# A table of density and lattice parameter a for crystals of space group Fm-3m that contain oxygen

We calculated the density and lattice parameter a of 10 crystals of space group Fm-3m that contain oxygen with HSE06, using VASP 6.6.1, and list them in the table. The column with the mean atomic mass comes from the formula of each crystal, not from the calculations.

| crystal | density (g/cm³) | a (Å) | mean atomic mass (u) |
|---|---|---|---|
| BaGe2PbO6 | 8.4 | 7.737 | 59 |
| Sr2NbAlO6 | 5.5 | 7.772 | 39 |
| Sr2TaAlO6 | 6.7 | 7.785 | 48 |
| NbAlPb2O6 | 8.7 | 7.827 | 63 |
| ScTaSn2O6 | 7.0 | 8.098 | 56 |
| Ba2TiPbO6 | 7.4 | 8.236 | 63 |
| Ca2RuBiO6 | 5.7 | 8.291 | 49 |
| Sr2RuBiO6 | 6.6 | 8.360 | 58 |
| Ba2RuBiO6 | 7.5 | 8.462 | 68 |
| Ca6GeO8 | 3.5 | 9.418 | 29 |

On the whole, the mean atomic mass is higher where the density is higher, although the rule is not strict. One exception is BaGe2PbO6, which has a higher density than Ba2TiPbO6 (8.4 g/cm³ against 7.4 g/cm³) but a lower mean atomic mass (59 u against 63 u). That Ba2TiPbO6 is less dense than BaGe2PbO6 despite its heavier atoms is explained by its larger volume per atom, 13.96 Å³ compared with 11.58 Å³. Because density equals the mean atomic mass over the volume per atom, the extra room wins. Going down the group in the series Ca2RuBiO6 5.7 g/cm³, Sr2RuBiO6 6.6 g/cm³, Ba2RuBiO6 7.5 g/cm³, the density increases steadily.

Calculations like these cannot confirm that every one of these crystals is obtainable, and a number of them exist only on paper.